# Calculated volume per atom and entropy at 298 K of crystals that contain bismuth

For 11 crystals that contain bismuth, the volume per atom and entropy at 298 K given below were calculated with PBEsol using VASP.

```
crystal                volume per atom (Å³)  entropy at 298 K (J/(K·mol of atoms))
Sr2Bi (I4/mmm)                         37.9                                   50.7
Y4Bi3As (Pm-3m)                        28.8                                   42.1
In4BiP3 (P-43m)                        28.2                                   37.3
Sr5CaBi2N2 (I4/mmm)                    26.9                                   39.0
Mg6BiSb3 (Cm)                          26.2                                   39.2
LiCdBi (half-Heusler)                  26.2                                   43.7
Sc4BiSb3 (Pm-3m)                       24.9                                   36.3
PdBiSe (P2_13)                         22.1                                   41.4
Y3ScNi4Bi4 (P-43m)                     21.2                                   36.5
TaSiBi (P4/nmm)                        19.2                                   33.0
LuBi2ClO4 (P4/mmm)                     16.1                                   27.5
```

In most cases the entropy at 298 K is higher where the volume per atom is larger. Although the volume per atom of In4BiP3 is larger than that of PdBiSe (28.2 Å³ against 22.1 Å³), its entropy at 298 K is lower (37.3 J/(K·mol of atoms) against 41.4 J/(K·mol of atoms)).